### The electron affinity, band gap and ionisation energy of films that contain lead

For 15 films that contain lead we have calculated the electron affinity, band gap and ionisation energy with PBE, using GPAW 26.7.0, and the results are collected in the following table. The crystal structures used here had been relaxed beforehand with PBEsol.

| crystal | crystal structure | film | electron affinity (eV) | band gap (eV) | ionisation energy (eV) |
|---|---|---|---|---|---|
| SnPbSe2(11-20) | R-3m | 8.5 Å | 3.71 | 0.813 | 4.5 |
| PbTe(110) | rock salt | 9.1 Å | 3.59 | 0.918 | 4.5 |
| SnPb3Te2Se2(100) | C2/m | 14.4 Å | 3.59 | 0.324 | 3.9 |
| PbSe(001) | rock salt | 15.2 Å | 3.57 | 0.663 | 4.2 |
| CaPbS2(11-20) | R-3m | 6.1 Å | 3.48 | 0.319 | 3.8 |
| Pb5TeSe4(110) | C2/m | 8.2 Å | 3.44 | 1.008 | 4.4 |
| Sn2PbTe2Se(11-20) | P3m1 | 4.4 Å | 3.40 | 1.067 | 4.5 |
| PbS(110) | rock salt | 12.5 Å | 3.33 | 1.013 | 4.3 |
| PbSnS2(110) | P4/mmm | 11.7 Å | 3.06 | 1.056 | 4.1 |
| ZnPbS2(010) | Cm | 3.7 Å | 2.85 | 2.555 | 5.4 |
| Pb2SeS(110) | P4/mmm | 6.0 Å | 2.83 | 1.456 | 4.3 |
| CaPbH4(100) | Pmn2_1 | 5.4 Å | 2.51 | 0.885 | 3.4 |
| PbF2(010) | Pnma | 7.7 Å | 1.98 | 4.361 | 6.3 |
| BaPbS2(11-20) | R-3m | 8.7 Å | 1.97 | 1.971 | 3.9 |
| CaPbF4(010) | P2_1/m | 7.5 Å | 1.87 | 4.708 | 6.6 |

On the whole, crystals with a larger band gap tend to have a smaller electron affinity, although the trend is not without exceptions. The tendency does not hold for Sn2PbTe2Se(11-20) and CaPbH4(100). With a larger band gap (1.067 eV against 0.885 eV), Sn2PbTe2Se(11-20) still has a larger electron affinity (3.40 eV against 2.51 eV). A further exception appears when we compare SnPbSe2(11-20) with CaPbS2(11-20). Although SnPbSe2(11-20) has a larger band gap than CaPbS2(11-20), 0.813 eV as opposed to 0.319 eV, its electron affinity is larger, at 3.71 eV compared with 3.48 eV. In the table, SnPbSe2(11-20) has the largest electron affinity and CaPbF4(010) the smallest, with values of 3.71 eV and 1.87 eV respectively. The 6 crystals that contain selenium have a mean electron affinity of 3.42 eV, while the remaining ones average 2.74 eV.